For 7 crystals of space group I-4m2 that contain tin, the table shows the formation energy, longitudinal speed of sound and elastic constant C11. These were obtained from PBEsol calculations in GPAW.

| crystal | formation energy (eV/atom) | longitudinal speed of sound (km/s) | C11 (GPa) |
|---|---|---|---|
| SnSiO4 | -2.0389 | 7.4 | 301 |
| TiSnO4 | -2.3639 | 6.9 | 313 |
| Si5Sn | 0.0878 | 6.8 | 156 |
| Si4GeSn | 0.0858 | 6.2 | 152 |
| AlSnBrN2 | -0.2217 | 6.1 | 182 |
| Si2Ge3Sn | 0.0609 | 5.3 | 140 |
| Si3GeSn2 | 0.1302 | 5.3 | 130 |

Crystals with a higher elastic constant C11 mostly have a lower formation energy. There are exceptions. The tendency fails for Si5Sn and Si2Ge3Sn. Of the two, Si5Sn has the higher elastic constant C11, with 156 GPa against 140 GPa. But the formation energy of Si5Sn is higher: 0.0878 eV/atom against 0.0609 eV/atom.